This table gathers calculated values of density and mean nearest-neighbour distance for 6 crystals of space group Imm2. The calculations used PET-OMat-S and were run in UPET. The mean atomic mass is set by the formula, not by the calculations.

| crystal | mean atomic mass (u) | density (g/cm³) | mean nearest-neighbour distance (Å) |
|---|---|---|---|
| Hf2SiSnO8 | 52.65 | 7.61 | 1.92 |
| Si3Ge2Sn | 58.04 | 4.05 | 2.46 |
| VWN2 | 65.70 | 11.48 | 2.13 |
| Li2GeTe3 | 78.22 | 4.18 | 2.65 |
| ZnCdHgSe3 | 102.55 | 6.09 | 2.60 |
| Al4W4Bi3Sb | 132.67 | 11.87 | 2.79 |

The mean nearest-neighbour distance ranges from 1.92 Å for Hf2SiSnO8 to 2.79 Å for Al4W4Bi3Sb. The mean atomic mass and the mean nearest-neighbour distance broadly rise together: where the mean atomic mass is higher, the mean nearest-neighbour distance is mostly larger. Compare VWN2 and Si3Ge2Sn: the mean atomic mass is higher for VWN2 (65.70 u against 58.04 u), while the mean nearest-neighbour distance of VWN2 is smaller (2.13 Å against 2.46 Å).